Table of band gaps for crystals that contain gallium

I calculated the band gaps of 14 crystals that contain gallium with r2SCAN+D4, using VASP 6.6.1, and the values are collected in the table below. The crystal structures I started from were relaxed with PBEsol. The mean atomic mass is not something I calculated. It follows directly from the formula.

| crystal | band gap (eV) | mean atomic mass (u) |
|---|---|---|
| Rb2AlGaO4 (F-43m) | 3.822 | 41 |
| GaInN2 (P4/mmm) | 0.000 | 53 |
| GaSb (zinc blende) | 0.467 | 96 |
| GaAlN2 (P3m1) | 3.383 | 31 |
| Ga2SbAs (P-4m2) | 0.264 | 84 |
| AlGaBi2 (P3m1) | 0.000 | 129 |
| GaInN2 (P3m1) | 0.698 | 53 |
| AlGaIn2O6 (R3) | 2.881 | 42 |
| RbGaO2 (Fd-3m) | 3.337 | 47 |
| GaInSb2 (P3m1) | 0.000 | 107 |
| GaAlN2 (R-3m) | 3.002 | 31 |
| Al3Ga2B3N8 (Pm) | 4.027 | 23 |
| AlGa2InSe6 (R3) | 0.150 | 76 |
| Ga2AsN (R3m) | 0.000 | 57 |

- If I take only the 3 crystals that contain oxygen, the band gap averages 3.347 eV. The others average 1.090 eV.
- As far as I can see, band gap tends to drop as mean atomic mass rises in this set.
- One case that goes against this is GaSb and GaInN2 (P4/mmm): GaSb has the higher mean atomic mass of the two (96 u against 53 u), yet its band gap of 0.467 eV is larger than the 0.000 eV of GaInN2 (P4/mmm).

One caveat: calculations of this sort cannot confirm that every crystal here can be made, and some are only known on paper.